Band gaps of crystals that contain silicon

Here are 11 crystals that contain silicon. Their band gaps were calculated with PBE0@PBE in GPAW 26.7.0. The structures were relaxed with r2SCAN beforehand. Mean atomic masses are from the formulas, not from the runs.

```json
[
  {"crystal": "SiCO4 (P2_1)", "mean atomic mass (u)": 17.3, "band gap (eV)": 9.39},
  {"crystal": "Si3CO8 (P1)", "mean atomic mass (u)": 18.7, "band gap (eV)": 8.56},
  {"crystal": "SiO2 (P3_221)", "mean atomic mass (u)": 20.0, "band gap (eV)": 8.56},
  {"crystal": "SiO2 (P6_3/mmc)", "mean atomic mass (u)": 20.0, "band gap (eV)": 7.98},
  {"crystal": "ZrSiO4 (Pmma)", "mean atomic mass (u)": 30.6, "band gap (eV)": 6.67},
  {"crystal": "Si5PbN8 (R-3m)", "mean atomic mass (u)": 32.8, "band gap (eV)": 2.88},
  {"crystal": "Zn4Si3GeN8 (P-4)", "mean atomic mass (u)": 33.2, "band gap (eV)": 5.13},
  {"crystal": "SnSiO4 (Cc)", "mean atomic mass (u)": 35.1, "band gap (eV)": 5.64},
  {"crystal": "HfSi3Ge2N8 (C2)", "mean atomic mass (u)": 37.1, "band gap (eV)": 4.15},
  {"crystal": "HfSiO4 (I4_1md)", "mean atomic mass (u)": 45.1, "band gap (eV)": 6.04},
  {"crystal": "Sr3Si2As4 (C2/c)", "mean atomic mass (u)": 68.7, "band gap (eV)": 2.22}
]
```

Crystals with a larger band gap mostly have a lower mean atomic mass. HfSiO4 breaks the pattern relative to Si5PbN8, with a larger band gap (6.04 eV vs 2.88 eV) but a higher mean atomic mass (45.1 u vs 32.8 u). Averaged over the 7 crystals that contain oxygen, the band gap is 7.55 eV, against 3.60 eV for the rest. SiCO4 tops the table in band gap with 9.39 eV, while Sr3Si2As4 sits at the bottom with 2.22 eV.